# Table of bulk modulus and Young's modulus for crystals of four elements

Here we look at 17 crystals of four elements. The table shows their bulk modulus and Young's modulus. We calculated these values with PET-OMat-S, using UPET 0.3.1.

| crystal | bulk modulus (GPa) | Young's modulus (GPa) |
|---|---|---|
| Cs2Li2Br3Cl (P4mm) | 14.19 | 14.7 |
| MgZnCd2Te4 (Pmm2) | 36.05 | 37.5 |
| NaFeNiAs2 (I-4m2) | 48.54 | 52.2 |
| Li4In2CoAg (R3m) | 48.08 | 54.7 |
| Al2Ga2Sb3As (Pm) | 49.47 | 75.9 |
| GaInAsP (R3m) | 58.42 | 84.9 |
| NbAlSiC (P-3m1) | 132.42 | 85.5 |
| CaZrNi4Ge4 (C2/m) | 121.30 | 118.3 |
| Fe2Co2NiPd (P3m1) | 112.85 | 148.0 |
| Al5CoPt3Ru (Amm2) | 182.02 | 161.8 |
| MnCrCoRh (P4/nmm) | 188.92 | 193.3 |
| Fe2CoNi2Pt3 (R3m) | 202.06 | 216.1 |
| TiNb5Cr2C4 (Pm) | 211.20 | 254.9 |
| TiTaNbSi6 (P2) | 164.34 | 289.7 |
| TaV2SiC2 (P3m1) | 219.39 | 335.2 |
| ZrTaNbN3 (Amm2) | 296.44 | 389.9 |
| AlW3Mo2N6 (Cm) | 329.48 | 500.5 |

The Young's modulus is highest for AlW3Mo2N6. Its value is 500.5 GPa. The Young's modulus is lowest for Cs2Li2Br3Cl. Its value is 14.7 GPa. The Young's modulus and the bulk modulus tend to move together. Where the Young's modulus is higher, the bulk modulus is usually higher too. A few crystals may not follow this. Not every crystal follows this trend. Compare Fe2Co2NiPd with NbAlSiC. Fe2Co2NiPd has the higher Young's modulus of the two, 148.0 GPa against 85.5 GPa. Yet its bulk modulus is lower, 112.85 GPa against 132.42 GPa. The table contains 3 crystals that contain tantalum. For these, the mean Young's modulus comes to 338.3 GPa. For all others it comes to 142.7 GPa.